The table listed the effective hole mass and minimum direct gap of 12 crystals of space group C2/m, calculated with r2SCAN in GPAW.

```
crystal     hole mass (mₑ)  minimum direct gap (eV)
Mg2As2O7              1.40                    4.253
HfTiO4                3.34                    3.840
Ba4NbInO8             1.77                    3.310
Mg2HgC3N6             0.92                    2.245
TiSi3O8               1.46                    2.224
Zn2GeSnO6             1.43                    2.163
Li2ScAsS4             0.72                    2.080
YScN2                 0.37                    1.032
Hg2Pb3S5              0.65                    0.864
TlCu7O4               0.49                    0.791
TlAg3Se2              0.34                    0.725
HfPtSn2Se8            0.66                    0.485
```

The crystals with the larger effective hole mass generally also had the larger minimum direct gap. An exception was HfPtSn2Se8: its effective hole mass of 0.66 mₑ was larger than the 0.37 mₑ of YScN2, yet its minimum direct gap, 0.485 eV, was smaller than that of YScN2, 1.032 eV.